Computed density and formation energy for a set of crystals of space group P6_3/mmc

Listed here are 6 crystals of space group P6_3/mmc together with their density and formation energy, as calculated in UPET 0.3.1 at the PET-OMAD-S level.

| crystal | density (g/cm³) | formation energy (eV/atom) |
|---|---|---|
| Sc3Al | 3.201 | −0.2806 |
| ScAl3C3 | 3.338 | −0.3774 |
| InCN2 | 4.507 | 0.1782 |
| YN | 5.105 | −1.7685 |
| Hf2Al3C4 | 7.708 | −0.5255 |
| Pd2Si | 9.616 | −0.6053 |

InCN2 has the highest formation energy in the table, at 0.1782 eV/atom, while YN has the lowest, at −1.7685 eV/atom. Where the formation energy is higher, the density is usually lower, although the relation is not strict.

Compare InCN2 and Sc3Al: the formation energy is higher for InCN2 (0.1782 eV/atom as opposed to −0.2806 eV/atom), yet the density of InCN2 is higher, at 4.507 g/cm³ against 3.201 g/cm³. Averaged over the 3 crystals that contain carbon, the formation energy is −0.2416 eV/atom, compared with −0.8848 eV/atom for the others.